This table brings together the distance to the site's neighbours and change in volume per atom of 9 point defects in crystals that contain gallium. The numbers come from calculations with r2SCAN in VASP.

\begin{tabular}{lrrrr}
\hline
crystal & crystal structure & defect & mean distance to neighbours (Å) & change in volume (\%) \\
\hline
AlGa3Sb4 & Amm2 & 16.7\% Pb & 2.901 & 5.3 \\
Ga5InN6 & P3m1 & Pb-doped, cell of 36 atoms & 2.281 & 3.2 \\
Al5GaSbAs3P2 & Cm & 6.67\% Zn & 2.495 & -0.5 \\
GaCuSe2 & I-42d & B-doped, cell of 32 atoms & 2.103 & -0.5 \\
Ga2O3 & R-3c & 25\% Zr & 2.146 & 15.9 \\
GaIn7Sb8 & P-4m2 & 12.5\% Ge & 2.632 & -2.7 \\
AlGaIn3P5 & Imm2 & 10\% Se & 2.647 & 2.1 \\
GaB2As3 & Imm2 & 10\% C & 2.106 & -0.3 \\
Ga6PN5 & Cm & 20\% C & 1.974 & 0.9 \\
\hline
\end{tabular}

Among these crystals, AlGa3Sb4 with 16.7% Pb has the largest distance to the site's neighbours, at 2.901 Å, while Ga6PN5 with 20% C has the smallest distance to the site's neighbours, at 1.974 Å. There is no clear link between the change in volume per atom and the distance to the site's neighbours in these results. The mean distance to the site's neighbours is 2.681 Å among the 3 crystals that contain aluminium and 2.207 Å among the rest.